# Minimum direct gaps in crystals that contain lutetium

Here we compare minimum direct gaps for 7 crystals that contain lutetium. The values come from calculations with PBE+D3(BJ), run in Quantum ESPRESSO. The formula fixes the mean atomic mass. It is not an output of the calculations.

```
crystal            minimum direct gap (eV)  mean atomic mass (u)
LuTlAsCl (R3m)                         2.3                   122
LuIO (P4/nmm)                          3.5                   106
LuN (rock salt)                        0.7                    94
LuAgPF (R3m)                           0.7                    83
LuAgNF (R3m)                           1.0                    79
LaLuO3 (P3m1)                          4.5                    72
LuAl2BiO6 (Fm-3m)                      2.6                    53
```

A mean minimum direct gap of 3.5 eV holds for the 3 crystals that contain oxygen. The remaining crystals average 1.2 eV. In this table, minimum direct gap and mean atomic mass show no clear relation.